**A comparison of shear modulus and net spin moment per atom across crystals that contain manganese**

The shear modulus and net spin moment per atom shown below were computed for 13 crystals that contain manganese using PBEsol in VASP 6.6.1.

| crystal | structure | shear modulus (GPa) | net moment per atom (μB) |
|---|---|---|---|
| Mn3InC | Pm-3m | 120.45 | 0.9 |
| MnFe3 | Cmmm | 106.72 | 1.8 |
| MnGaCo2 | Heusler | 96.00 | 1.0 |
| Mn2FeNi | P4/mmm | 82.89 | 1.9 |
| MnCdCoSi | P4mm | 78.83 | 0.6 |
| MnO2 | Fd-3m | 69.45 | 1.0 |
| MnS | rock salt | 46.29 | 2.1 |
| SrMnWO6 | P312 | 46.16 | 0.3 |
| MnTe | rock salt | 32.72 | 2.1 |
| MnPtSb | half-Heusler | 31.97 | 1.3 |
| CaMn | CsCl type | 17.86 | 1.9 |
| MnTe | zinc blende | 9.45 | 2.4 |
| KMnP | P4/nmm | 8.36 | 0.0 |

The shear modulus does not follow the net spin moment per atom in any recognizable way across these crystals. The highest shear modulus in the table belongs to Mn3InC (120.45 GPa), and the lowest to KMnP (8.36 GPa).